The values below are calculated, not measured. They give the density and mean nearest-neighbour distance of 10 crystals of space group F-43m, from rev-vdW-DF2 runs in CP2K 2026.2. The mean atomic mass comes from the formula alone, not from the calculations.

```
crystal,density (g/cm³),mean nearest-neighbour distance (Å),mean atomic mass (u)
TaNbW2,15.927,2.790,160.38
InCu2Ag,9.045,2.753,87.45
Li2AuSn,7.788,2.836,82.39
Li2InIr,8.504,2.730,80.23
Li2CdIr,8.460,2.728,79.63
Li2AgSn,5.502,2.867,60.12
Li2CdAg,5.510,2.841,58.54
Li2InRh,6.127,2.732,57.90
CsRbNaScF6,3.926,2.281,40.03
Li2AlAg,3.951,2.728,37.18
```

TaNbW2 has the highest density in the table, 15.927 g/cm³. CsRbNaScF6 has the lowest, 3.926 g/cm³. The mean atomic mass and the density tend to rise together. A higher mean atomic mass usually comes with a higher density. Li2InRh and Li2AgSn are a counterexample. With 60.12 u against 57.90 u, Li2AgSn has the higher mean atomic mass. But its density is lower: 5.502 g/cm³, against 6.127 g/cm³ for Li2InRh. Density equals mean atomic mass divided by volume per atom. For Li2AgSn the mean atomic mass is larger than for Li2InRh. But the volume per atom is larger too, 18.1 Å³ against 15.7 Å³. The volume wins, and Li2AgSn is less dense.